For 10 crystals of space group Cm that contain sulfur, the formation energy and bulk modulus were calculated with PET-OMat-S. The calculations were performed with UPET, and the results are collected in the table. Whether every one of these crystals can be synthesised cannot be determined from such calculations, and some are known only as hypothetical structures.

```
crystal        formation energy (eV/atom)  bulk modulus (GPa)
Ag2As2Te2SeS3                      0.0215               10.69
ZnCd2Hg3Te3S3                     -0.3052               40.59
Sn4TeSe2S5                        -0.3261               35.23
Cd6Te5S                           -0.4742               36.62
Cd6Te4SeS                         -0.5026               37.99
Zn4Pb4SeS7                        -0.6046               43.20
Zn4Be2TeSe3S2                     -0.6752               59.89
Zn2Cd3Se2S3                       -0.6779               53.69
MgZn2CdSe3S                       -0.8399               51.60
Mg6Se5S                           -1.2762               45.86
```

The bulk modulus is highest for Zn4Be2TeSe3S2 (59.89 GPa) and lowest for Ag2As2Te2SeS3 (10.69 GPa). The formation energies and bulk moduli in the table are broadly anticorrelated: crystals with a higher formation energy mostly show a lower bulk modulus. This trend is not followed by Zn4Be2TeSe3S2 and Mg6Se5S. For Zn4Be2TeSe3S2, the formation energy is -0.6752 eV/atom and the bulk modulus is 59.89 GPa, while for Mg6Se5S they are -1.2762 eV/atom and 45.86 GPa. Thus the formation energy of Zn4Be2TeSe3S2 is higher, but its bulk modulus is higher. The 5 crystals that contain zinc have a mean bulk modulus of 49.79 GPa, whereas the mean for the remaining crystals is 33.28 GPa.